### Effective hole mass and lattice parameter c of selected crystals of space group R-3c that contain oxygen

For 7 crystals of space group R-3c that contain oxygen we give the effective hole mass and lattice parameter c. All values were computed with PBE using SIESTA.

| crystal | hole mass (mₑ) | c (Å) |
|---|---|---|
| In2O3 | 1.66 | 14.7963 |
| Ga2O3 | 1.45 | 13.6280 |
| Rh2O3 | 2.19 | 13.9891 |
| AgNO3 | 2.36 | 17.3608 |
| ScAlO3 | 0.91 | 12.6242 |
| LiTaO3 | 1.83 | 13.7306 |
| LiNbO3 | 1.92 | 13.7363 |

- The largest lattice parameter c belongs to AgNO3 (17.3608 Å) and the smallest to ScAlO3 (12.6242 Å).
- There is a general tendency for the lattice parameter c to increase with the effective hole mass.
- Compare LiNbO3 with In2O3: the effective hole mass is 1.92 mₑ and 1.66 mₑ respectively, so LiNbO3 has the larger effective hole mass, yet its lattice parameter c is smaller (13.7363 Å against 14.7963 Å).